# Calculated shear modulus, density and elastic constant C13 for crystals of three elements

Using UPET 0.3.1 and PET-MAD-S 1.6, the shear modulus, density and elastic constant C13 were calculated for 7 crystals of three elements. The results are tabulated below.

| crystal | shear modulus (GPa) | density (g/cm³) | C13 (GPa) |
|---|---|---|---|
| H4NF (P6_3mc) | 5.19 | 1.021 | 26.81 |
| Li2MgCd (P6_3/mmc) | 5.67 | 2.971 | 5.04 |
| NaAgCl2 (R-3m) | 11.46 | 3.826 | 29.93 |
| ZnHg4S5 (I-4m2) | 16.92 | 6.920 | 52.48 |
| Al7InP8 (R3m) | 44.31 | 2.709 | 38.56 |
| MgSiAs2 (R-3m) | 46.94 | 4.460 | 40.24 |
| InBP2 (R3m) | 49.51 | 4.288 | 58.38 |

The highest density in the table belongs to ZnHg4S5 (6.920 g/cm³), and the lowest to H4NF (1.021 g/cm³). Taken as a whole, the entries with a higher elastic constant C13 also show a higher density in most cases. A case that does not fit is the comparison of H4NF (elastic constant C13 26.81 GPa, density 1.021 g/cm³) with Li2MgCd (elastic constant C13 5.04 GPa, density 2.971 g/cm³), where the higher elastic constant C13 is accompanied by a lower density.